For 20 crystals that contain gallium, band gaps were calculated with PBE+D3 in SIESTA and are tabulated below. These calculations use structures relaxed with PBE. The mean atomic mass is not a calculated result but follows from the formula. As is usual for PBE+D3, the band gaps here are likely smaller than measured values. Calculations of this kind do not show whether all of these crystals can be made, and some exist only on paper.

| crystal | mean atomic mass (u) | band gap (eV) |
|---|---|---|
| AlGa2InO6 (R3) | 37.7 | 2.355 |
| GaP (zinc blende) | 50.3 | 1.623 |
| GaAlP2 (Pmc2_1) | 39.7 | 1.449 |
| GaIn2P3 (I-4m2) | 65.4 | 0.740 |
| Ga5Sb2As3 (C2) | 81.7 | 0.000 |
| Zn3Al2GaIn3O12 (Cm) | 40.8 | 1.627 |
| Al2GaP3 (I-4m2) | 36.1 | 1.609 |
| BaLiGaF6 (P-31c) | 36.4 | 6.108 |
| Ga3In4P7 (R3m) | 63.2 | 0.615 |
| AlGaInAs3 (Cm) | 72.7 | 0.439 |
| CaGa4O7 (C2/c) | 35.9 | 2.487 |
| Ga3In4Sb7 (R3m) | 108.6 | 0.000 |
| AlGa2In2N5 (Imm2) | 46.6 | 0.697 |
| Ga3As2P (Cm) | 65.0 | 0.624 |
| GaN (wurtzite) | 41.9 | 1.764 |
| AlGaO3 (R3c) | 28.9 | 3.565 |
| Na2LiGaAs2 (Cmce) | 45.4 | 0.667 |
| AlGa3S6 (Cm) | 42.9 | 1.111 |
| AlGaIn2O6 (R3) | 42.2 | 1.895 |
| GaIn3O6 (R3) | 51.0 | 1.061 |

A higher mean atomic mass mostly goes with a smaller band gap. An exception: AlGaIn2O6 has the higher mean atomic mass (42.2 u against 36.1 u for Al2GaP3) but a larger band gap (1.895 eV against 1.609 eV). For the 4 entries that contain arsenic, the mean band gap comes to 0.432 eV, compared with 1.794 eV for the rest.